The table below lists the transverse speed of sound, density, bulk modulus and mean nearest-neighbour distance of 10 crystals of two elements, calculated with revTPSS in VASP.

```
crystal             transverse speed of sound (km/s)  density (g/cm³)  bulk modulus (GPa)  mean nearest-neighbour distance (Å)
AlNi (CsCl type)                               3.650              6.1                 175                               2.4770
HfN (rock salt)                                3.430             13.9                 285                               2.2554
NbMo (CsCl type)                               3.118              9.5                 232                               2.7760
ScSb (rock salt)                               2.646              5.6                  70                               2.9202
Ge3As4 (P-43m)                                 2.383              5.3                  53                               2.4827
InAs (zinc blende)                             2.127              5.5                  54                               2.6500
Sn3As4 (P-43m)                                 2.002              5.7                  41                               2.6553
InAs (rock salt)                               1.976              6.9                  73                               2.8316
CuI (zinc blende)                              1.541              5.9                  44                               2.5947
CuCl (zinc blende)                             1.115              4.3                  56                               2.3209
```

- As a rule, though not in every case, the bulk modulus is higher where the density is higher.
- The tendency does not hold for Sn3As4 and CuCl. The density is 5.7 g/cm³ for Sn3As4 and 4.3 g/cm³ for CuCl, while the bulk modulus is 41 GPa and 56 GPa respectively, so the bulk modulus of Sn3As4 is lower.
- Another such case is CuI. Its density is higher than that of ScSb (5.9 g/cm³ and 5.6 g/cm³ respectively), yet its bulk modulus is lower (44 GPa as opposed to 70 GPa).
- The mean bulk modulus is 55 GPa among the 4 crystals that contain arsenic and 144 GPa among the rest.